Using OFR2 in VASP, we computed the mean nearest-neighbour distance and density of 10 crystals that contain niobium. The table summarizes what came out. The mean atomic mass follows from the formula, so it does not depend on the method used.

| crystal | structure | mean nearest-neighbour distance (Å) | mean atomic mass (u) | density (g/cm³) |
|---|---|---|---|---|
| TaNbIn2O8 | P2 | 1.961 | 53 | 7.23 |
| Rb2KNb3O9 | P3m1 | 2.070 | 42 | 5.27 |
| KSrNb2O6 | P4/mmm | 2.165 | 41 | 5.28 |
| NbN | WC type | 2.224 | 53 | 8.25 |
| Nb2Co2SiGe | P-4m2 | 2.425 | 67 | 7.60 |
| Nb3Si | Pm-3n | 2.610 | 77 | 7.82 |
| Nb3Sn | Pm-3n | 2.713 | 99 | 9.02 |
| NbAl3 | Cu3Au type | 2.799 | 43 | 4.65 |
| Ta5Nb | R-3m | 2.819 | 166 | 15.08 |
| TaNb5 | F-43m | 2.841 | 108 | 9.77 |

In most rows, a higher mean atomic mass is paired with a larger mean nearest-neighbour distance. Treat this as a tendency, not a rule. When Nb2Co2SiGe and NbAl3 are compared, the tendency is reversed: Nb2Co2SiGe has the higher mean atomic mass, 67 u against 43 u, yet its mean nearest-neighbour distance is smaller, 2.425 Å against 2.799 Å. The mean nearest-neighbour distance spans a range from 1.961 Å for TaNbIn2O8 up to 2.841 Å for TaNb5. The calculations cover structures regardless of whether they can be made. Some of these crystals exist only on paper.